### Crystals that contain phosphorus: band gap and effective electron mass

The band gap and effective electron mass were calculated for 12 crystals that contain phosphorus. The method is LDA. The program is VASP. All structures had been relaxed with PBEsol first. That is a different method from the one used here. Note on the mean atomic mass: it is taken from the formula. It was not calculated.

```
crystal,structure,band gap (eV),electron mass (mₑ),mean atomic mass (u)
Al6GaP7,R3m,1.38,0.332,32
Al2AsP,R3m,1.26,0.317,40
In5BP6,Cm,0.51,0.073,64
CuP2,P2_1/c,0.77,0.655,42
Ca3PN,Pm-3m,0.65,0.261,33
Al3InAs3P,Pm,1.00,0.278,56
AlGaInP3,C222,1.36,0.193,51
GaIn6P7,R3m,0.36,0.048,70
Si3GeP4SeO,P1,0.67,0.308,38
BaSnP2O8,C2/m,3.89,0.634,37
BiSbAsPO8,Pm,3.22,0.890,47
Al3As2P,P3m1,1.27,0.317,44
```

The effective electron mass is largest for BiSbAsPO8 (0.890 mₑ) and smallest for GaIn6P7 (0.048 mₑ). The band gap and the effective electron mass tend to rise together. A larger band gap mostly goes with a larger effective electron mass.

The tendency does not hold for AlGaInP3 and CuP2. The band gap of AlGaInP3 is larger (1.36 eV, against 0.77 eV for CuP2). Its effective electron mass is smaller (0.193 mₑ, against 0.655 mₑ). Among the crystals, 3 contain oxygen. On average, their effective electron mass is 0.611 mₑ. The remaining crystals average 0.275 mₑ.

Band gaps from LDA are usually smaller than measured ones.